Calculated band gaps for crystals that contain chlorine

The band gaps shown here were obtained from SCAN calculations in VASP for 13 crystals that contain chlorine. The crystal structures used here had been relaxed beforehand with rev-vdW-DF2. No calculation was needed for the mean atomic mass, as it was obtained from the formula of each crystal.

| crystal | structure | mean atomic mass (u) | band gap (eV) |
|---|---|---|---|
| WMoSb2Cl2 | P-6m2 | 99.04 | 0.000 |
| ZrWSb2Cl2 | P-6m2 | 98.25 | 0.000 |
| CrWSb2Cl2 | P-6m2 | 91.71 | 0.000 |
| SnPbSbCl | Amm2 | 120.78 | 0.000 |
| VClO | P2/c | 34.13 | 0.282 |
| Mg2PCl | R3m | 28.76 | 0.648 |
| FeClO | P2/c | 35.76 | 1.056 |
| CrFeBr3Cl3 | R3 | 56.74 | 1.123 |
| Ag2ReCl6 | R-3 | 68.29 | 1.331 |
| CrClO | P2/c | 34.48 | 2.724 |
| ClF3 | Cmc2_1 | 23.11 | 2.999 |
| HfCl4 | P2/c | 64.06 | 4.303 |
| AlClO | Pmmn | 26.14 | 6.531 |

When the crystals were compared, those with a larger band gap mostly had a lower mean atomic mass. The trend was broken by HfCl4 and Mg2PCl: although the band gap of HfCl4 (4.303 eV) was larger than that of Mg2PCl (0.648 eV), its mean atomic mass (64.06 u) was higher than that of Mg2PCl (28.76 u). The 4 crystals that contain antimony had a mean band gap of 0.000 eV, while the mean for the remaining crystals was 2.333 eV.